For 20 crystals that contain gold, formation energy, volume per atom and density were calculated with PBE using the unnamed plane-wave code. The results are given below. Unlike the other columns, the mean atomic mass does not come from the calculations but from the formula.

```
crystal                 mean atomic mass (u)  formation energy (eV/atom)  volume per atom (Å³)  density (g/cm³)
FeAuSO (Cmme)                          75.22                      −0.182                  15.5            8.034
TaAu3Se3S (R3m)                       130.10                      −0.354                  28.4            7.604
LuZrAu4 (C2/m)                        175.68                      −0.746                  19.6           14.848
AuPdSn2 (P-3m1)                       135.20                      −0.352                  22.0           10.187
ScGaAu2Se4 (P-3m1)                    103.06                      −0.658                  25.8            6.645
In3CuAu2PdSn (Pm)                     128.38                      −0.210                  20.6           10.372
Li2AuCl3 (P-3m1)                       52.87                      −1.135                  19.0            4.621
CuAu2Sb2 (I4/mmm)                     140.20                       0.280                  22.4           10.388
Sr4AuPt3As4 (P6_3/mmc)                119.36                      −0.993                  24.6            8.072
Co2Au3 (R-3m)                         141.76                       0.263                  15.5           15.180
CuAuSn8 (C222)                        121.02                      −0.026                  25.5            7.884
AuHgSn8 (C222)                        134.72                       0.005                  27.3            8.200
AuSn4 (Ccce)                          134.36                      −0.073                  26.4            8.464
CsAu (CsCl type)                      164.94                      −0.326                  41.8            6.556
AuReO4 (I4_1/a)                        74.53                      −1.014                  15.6            7.925
MnAuSb (I-4m2)                        124.56                       0.037                  22.3            9.283
InAg2AuO2 (P2_1/m)                     93.25                      −0.177                  20.1            7.696
In4Au (I4/mmm)                        131.25                      −0.059                  25.1            8.668
TaAu7 (Im-3m)                         194.97                       0.217                  18.0           17.993
Al8Cu2AgAu (C222)                      53.98                      −0.115                  16.4            5.452
```

The highest density in the table belongs to TaAu7 (17.993 g/cm³), the lowest to Li2AuCl3 (4.621 g/cm³). Where the density is higher, the mean atomic mass is usually higher too. MnAuSb and CsAu do not follow this tendency. MnAuSb has the higher density (9.283 g/cm³ against 6.556 g/cm³), but its mean atomic mass is lower (124.56 u against 164.94 u). Comparing CsAu and MnAuSb: CsAu has the heavier atoms but also the larger volume per atom (41.8 Å³ against 22.3 Å³). Since density is mean atomic mass divided by volume per atom, the volume difference decides, and CsAu is less dense.